Here we collect the density, Poisson's ratio and elastic constant C12 of 9 crystals that contain aluminium. The values come from calculations with SevenNet-l3i5, run in SevenNet 0.13.0.

```
crystal,structure,density (g/cm³),Poisson's ratio,C12 (GPa)
AlCoCuIr,P3m1,10.9,0.341,168
TiNbAl2Ru4,R-3m,8.5,0.362,166
Al2Co3Cu3,R-3m,7.4,0.395,146
Nb5Al2C3,R-3m,6.5,0.313,129
AlGa2InO6,P-3m1,5.7,0.339,185
Zr5AlSiC3,R3m,5.6,0.261,92
LaScAl2O6,Fm-3m,5.3,0.266,145
AlCoO3,cubic perovskite,4.7,0.396,175
CaAl2C2,P-3m1,3.0,0.197,60
```

There is a trend between the Poisson's ratio and the elastic constant C12. Crystals with a higher Poisson's ratio mostly show a higher elastic constant C12. Al2Co3Cu3 and AlGa2InO6 go against this trend. Al2Co3Cu3 has the higher Poisson's ratio of the two, 0.395 against 0.339. Yet its elastic constant C12 is lower: 146 GPa against 185 GPa. Crystals that contain carbon number 3. On average their Poisson's ratio is 0.257, against 0.350 for the others.

Calculations of this kind cannot tell whether each crystal can be made. Some of them are known only on paper.